### Films with (11-20) faces that contain nitrogen: minimum direct gap, electron affinity and ionisation energy

For this report, the minimum direct gap, electron affinity and ionisation energy of 12 films with (11-20) faces that contain nitrogen were calculated with r2SCAN using VASP, and the results are collected in the following table.

| crystal | crystal structure | film | minimum direct gap (eV) | electron affinity (eV) | ionisation energy (eV) |
|---|---|---|---|---|---|
| AlIn2P2N(11-20) | P3m1 | 5.8 Å | 1.07 | 4.38 | 5.282 |
| AlBSbN(11-20) | P3m1 | 5.1 Å | 0.70 | 4.33 | 4.621 |
| Ga2PN(11-20) | P3m1 | 5.3 Å | 1.56 | 4.29 | 5.606 |
| Al2In2P3N(11-20) | P3m1 | 7.7 Å | 1.47 | 4.15 | 5.617 |
| InAlN2(11-20) | R3m | 9.9 Å | 1.32 | 4.08 | 5.300 |
| ZnMoN2(11-20) | P6_3/mmc | 4.3 Å | 0.49 | 4.08 | 4.357 |
| In5P3N2(11-20) | R3m | 3.9 Å | 1.87 | 3.76 | 5.599 |
| In3AsPN(11-20) | P3m1 | 4.0 Å | 1.88 | 3.72 | 5.570 |
| GaAlN2(11-20) | P3m1 | 4.7 Å | 1.97 | 3.65 | 5.619 |
| Al4PN3(11-20) | P3m1 | 8.2 Å | 1.42 | 3.19 | 4.607 |
| Al2PN(11-20) | P3m1 | 3.5 Å | 3.16 | 2.89 | 5.972 |
| NaTaN2(11-20) | R-3m | 6.2 Å | 1.87 | 2.16 | 4.029 |

The electron affinity ranges from 2.16 eV for NaTaN2(11-20), which has the smallest electron affinity, up to 4.38 eV for AlIn2P2N(11-20), which has the largest electron affinity. Crystals with a larger electron affinity tend to have a smaller minimum direct gap, although this is a general tendency and not a strict rule. Not all crystals fit this pattern, as the case of In5P3N2(11-20) and Al4PN3(11-20) shows: the electron affinity of In5P3N2(11-20) is larger (3.76 eV against 3.19 eV), while its minimum direct gap is larger (1.87 eV against 1.42 eV).